# Calculated mean nearest-neighbour distance, band gap and density of crystals that contain magnesium

Data: mean nearest-neighbour distance, band gap and density of 9 crystals that contain magnesium, each value calculated in Quantum ESPRESSO with vdW-DF3-opt1.

```
crystal     structure  mean nearest-neighbour distance (Å)  band gap (eV)  density (g/cm³)
MgAg2GeSe4        I-4                                 2.46            0.4            5.179
MgTe        NiAs type                                 2.96            0.8            4.865
Mg2TeSe        P4/mmm                                 2.84            0.8            4.593
Mg2SbN3        Cmc2_1                                 2.02            1.4            4.317
MgScNO         P4/mmm                                 2.18            0.8            3.926
BaMg2AsP         P3m1                                 2.77            1.1            3.785
Mg2AsN3        Cmc2_1                                 1.90            2.5            3.755
CaMg2AsP         P3m1                                 2.68            1.3            2.935
Mg3ZnS4         P-43m                                 2.38            2.9            2.553
```

Highest value of band gap: Mg3ZnS4, 2.9 eV. Lowest value: MgAg2GeSe4, 0.4 eV. The band gap tends to fall as the density rises. An exception: Mg2SbN3, with a higher density than BaMg2AsP (4.317 g/cm³ against 3.785 g/cm³), has a band gap of 1.4 eV, which is larger than the 1.1 eV of BaMg2AsP. With density values of 3.785 g/cm³ and 3.755 g/cm³, BaMg2AsP and Mg2AsN3 are nearly alike in this respect, yet their band gap is 1.1 eV and 2.5 eV, respectively.